## Calculated values of bulk modulus, elastic constant C13 and elastic constant C11 for crystals that contain antimony

In the table that follows, 14 crystals that contain antimony are listed together with their bulk modulus, elastic constant C13 and elastic constant C11. These values were not measured but calculated, with PET-MAD-S 1.6+D3(BJ) in UPET.

```
crystal            bulk modulus (GPa)  C13 (GPa)  C11 (GPa)
Al2InSb3 (I-4m2)                 49.4       39.0      86.83
Ga3In2Sb5 (I-4m2)                46.9       36.4      83.71
AlIn4Sb2P3 (R3m)                 57.9       34.4      96.82
NaSbF4 (R-3m)                    59.2       34.4     119.32
In3SbAsP (P3m1)                  55.1       33.6      90.07
Al3GaSbAs3 (R3m)                 63.9       32.6     116.52
Ga2InSbAs2 (P3m1)                55.4       32.1      93.51
In7Sb4P3 (R3m)                   51.7       31.9      85.18
Sb2Se3 (R-3m)                    38.0       24.7      77.42
GaInSb2 (P3m1)                   46.2       23.1      80.94
Ga7InSb8 (P3m1)                  50.0       22.6      91.96
Bi3SbSe6 (R3m)                   35.3       22.5      73.43
InSbSe3 (R3m)                    39.5       20.9      77.12
ScSbI6 (R3)                      11.8        4.9      28.98
```

The highest bulk modulus in the table was that of Al3GaSbAs3, 63.9 GPa, and the lowest was that of ScSbI6, 11.8 GPa. Crystals with a higher elastic constant C11 tended to have a higher bulk modulus as well. This did not hold for Al2InSb3 and In7Sb4P3. The elastic constant C11 of Al2InSb3 was higher (86.83 GPa against 85.18 GPa), while its bulk modulus was lower (49.4 GPa against 51.7 GPa). The mean bulk modulus was 58.1 GPa for the 3 crystals that contain arsenic and 44.2 GPa for the others.